### A table of band gaps for crystals that contain aluminium

Consider the 12 crystals that contain aluminium in the table below, whose band gaps have been obtained from LAK calculations run in VASP 6.6.1. Before these calculations, the structures were relaxed with HSE06, a different method. The mean atomic mass is fixed by the formula, so it is not among the calculated results.

```
crystal     structure  mean atomic mass (u)  band gap (eV)
AlCuSe2         I-42d                  62.1            1.9
SrAlGaS4       P4/nbm                  44.7            3.5
BaAl2O4        P6_322                  36.5            4.4
Ba2AlGa3O8         P3                  45.6            3.9
AlGaAg2S4         I-4                  55.1            2.4
LaAlO3           R-3c                  42.8            4.7
AlHgNO           Pmma                  64.4            2.4
NbAlO4           C2/m                  30.6            4.3
AlCoNO         Pmc2_1                  29.0            1.3
ZnAlNO         Pmc2_1                  30.6            2.8
Sc2AlN3          C2/c                  26.5            1.2
Al2BAs3          Imm2                  48.3            1.3
```

The band gap does not follow the mean atomic mass in any obvious way here. The band gap is largest for LaAlO3, at 4.7 eV, and smallest for Sc2AlN3, at 1.2 eV. Averaging the band gap over the 4 crystals that contain nitrogen gives 1.9 eV, compared with 3.3 eV for the rest.

Calculations of this kind do not show whether all of these crystals can actually be made, and some of them exist only on paper.